# Table of densities of states near the Fermi level for crystals of space group R-3

Calculated values of densities of states near the Fermi level are tabulated for 18 crystals of space group R-3. The method is PBE and the program CP2K. Structural relaxation had been carried out beforehand with PBEsol. The mean atomic mass needs no calculation beyond the formula itself.

| crystal | mean atomic mass (u) | DOS within 0.2 eV of the Fermi level (states/eV per atom) |
|---|---|---|
| Al6Cu | 32.21 | 0.37 |
| TiGaO3 | 33.12 | 0.59 |
| BaMoB2O6 | 35.09 | 0.77 |
| GaNiO3 | 35.28 | 0.72 |
| CuGeO3 | 36.83 | 1.18 |
| Al6Ru | 37.57 | 0.26 |
| Li2NbOsN6 | 38.11 | 0.58 |
| Al6Ag | 38.54 | 0.35 |
| Li2NbOsO6 | 39.30 | 0.39 |
| Na2NbOsO6 | 42.51 | 0.42 |
| ZnWF6 | 45.40 | 1.63 |
| Li2TaNbS6 | 48.01 | 0.05 |
| La2CrNiO6 | 48.45 | 1.11 |
| Li2NbOsS6 | 48.94 | 0.71 |
| La2AlRuO6 | 50.19 | 0.44 |
| NbAg2OsO6 | 59.49 | 0.42 |
| Ge | 72.63 | 0.13 |
| Zr2Te3 | 113.05 | 0.46 |

- ZnWF6 has the highest density of states near the Fermi level in the table (1.63 states/eV per atom) and Li2TaNbS6 the lowest (0.05 states/eV per atom).
- No clear link between the mean atomic mass and the density of states near the Fermi level can be seen here.
- Li2TaNbS6 and La2CrNiO6 have nearly the same mean atomic mass (48.01 u and 48.45 u) but clearly different densities of states near the Fermi level (0.05 states/eV per atom and 1.11 states/eV per atom).